Films with (110) faces and their mean nearest-neighbour distance, density of states near the Fermi level and net spin moment per atom

The table below holds 9 films with (110) faces. Its columns give the mean nearest-neighbour distance, density of states near the Fermi level and net spin moment per atom. The values come from calculations with PBE in the unnamed code.

```
crystal         crystal structure                     film  mean nearest-neighbour distance (Å)  DOS within 0.2 eV of the Fermi level (states/eV per atom)  net moment per atom (μB)
La3Ce2C10(110)                  –  14 Å, Ce at the surface                                1.746                                                        1.1                      0.13
NiMoSi(110)                     –  10 Å, Mo at the surface                                2.378                                                        1.1                      0.31
Co(110)                         –   8 Å, Co at the surface                                2.379                                                        1.1                      1.70
Fe3Si(110)                  Fm-3m                    4.0 Å                                2.404                                                        1.1                      1.69
MnAlNiSi(110)               F-43m                    8.0 Å                                2.408                                                        0.4                      0.36
SrEuO2(110)                P4/mmm                   10.3 Å                                2.466                                                        0.6                      1.74
Co2Ir(110)                      –   8 Å, Ir at the surface                                2.482                                                        1.4                      1.27
MnAl2Ni(110)               P4/mmm                    9.9 Å                                2.484                                                        0.6                      0.64
ScTaCo2(110)               P4/mmm                    6.5 Å                                2.552                                                        0.8                      0.06
```

SrEuO2(110) has the largest net spin moment per atom here, 1.74 μB. ScTaCo2(110) has the smallest, 0.06 μB. There is no clear tendency linking the density of states near the Fermi level to the net spin moment per atom here. Consider the 3 crystals that contain nickel. Their net spin moment per atom averages 0.44 μB. For all other crystals, the average is 1.10 μB.